# Crystals of space group P-43m: calculated Debye temperature and lattice parameter a

For 11 crystals of space group P-43m we calculated the Debye temperature and lattice parameter a with PBE, using SIESTA 5.4.2, and the results are collected in the table below.

| crystal | elastic Debye temperature (K) | a (Å) |
|---|---|---|
| K4SnTe4 | 121.2 | 7.276 |
| Cd4Te3Se | 147.6 | 6.547 |
| Cd4TeSe3 | 170.9 | 6.338 |
| Cd4Se3S | 185.1 | 6.143 |
| NbAg3S4 | 193.5 | 6.058 |
| Li3NbS4 | 218.8 | 6.058 |
| Hg4SeS3 | 171.2 | 6.002 |
| Cd3HgS4 | 202.1 | 5.911 |
| Al4P3N | 598.5 | 5.236 |
| Zn3CdO4 | 368.9 | 4.764 |
| Al4PN3 | 744.9 | 4.699 |

On the whole, crystals with a larger lattice parameter a tend to have a lower Debye temperature, although the trend is not without exceptions. NbAg3S4 and Hg4SeS3 go against this tendency: with a lattice parameter a of 6.058 Å, NbAg3S4 exceeds Hg4SeS3 (6.002 Å) in this respect, yet its Debye temperature, 193.5 K, is higher than that of Hg4SeS3, 171.2 K. The highest Debye temperature in the table belongs to Al4PN3, at 744.9 K, while K4SnTe4 has the lowest, at 121.2 K.